The table lists 8 films with (110) faces with their band gap and surface energy, all calculated with r2SCAN in VASP.

```
crystal          crystal structure    film  band gap (eV)  surface energy (J/m²)
CuI(110)               zinc blende  19.0 Å          1.875                  0.139
NaNO2(110)                    Imm2  11.9 Å          2.794                  0.170
Na2PtH6(110)                 Fm-3m  10.2 Å          4.098                  0.311
In2Au(110)            antifluorite   6.9 Å          0.000                  0.647
CdO(110)               zinc blende   7.2 Å          0.871                  0.903
Ti2GaPt2Sb(110)              I-42d   6.4 Å          0.000                  1.808
Ta5CoMo4(110)               P4/mmm   4.5 Å          0.000                  2.764
Mo(110)                        bcc  19.9 Å          0.000                  2.963
```

Crystals with a higher surface energy mostly have a smaller band gap, though not in every case. Compare Na2PtH6(110) and CuI(110): the surface energy is 0.311 J/m² for Na2PtH6(110) and 0.139 J/m² for CuI(110), while the band gap is 4.098 eV and 1.875 eV. So here the higher surface energy goes with the larger band gap.